For 8 films that contain titanium, the band gap, electron affinity and ionisation energy below were computed with PBE+U using SIESTA. Before these calculations, the structures were relaxed using PBEsol.

```
crystal         crystal structure                     film  band gap (eV)  electron affinity (eV)  ionisation energy (eV)
TiGeO4(010)                  Cmmm                    9.6 Å          1.125                    6.16                   7.282
Ti5S2O8(001)                    –   12 Å, S at the surface          1.239                    5.34                   6.581
Ti5Se2O8(001)                   –  12 Å, Se at the surface          0.747                    5.26                   6.011
TiO2(001)                       –   12 Å, O at the surface          1.815                    3.87                   5.682
HfTiO4(010)              P2_12_12                    5.1 Å          3.193                    3.38                   6.569
ZrTiO4(100)                  C2/m                   10.1 Å          2.216                    3.35                   5.566
Sr2HfTiO6(100)               I4/m                    8.4 Å          3.259                    2.62                   5.881
Sr2ZrTiO6(100)               I4/m                    8.4 Å          3.209                    2.60                   5.806
```

The band gap ranges from 0.747 eV for Ti5Se2O8(001) to 3.259 eV for Sr2HfTiO6(100). The band gap mostly falls as the electron affinity rises: a larger electron affinity tends to come with a smaller band gap. The trend fails for TiGeO4(010) against Ti5Se2O8(001). With the larger electron affinity (6.16 eV against 5.26 eV), TiGeO4(010) has the larger band gap (1.125 eV against 0.747 eV).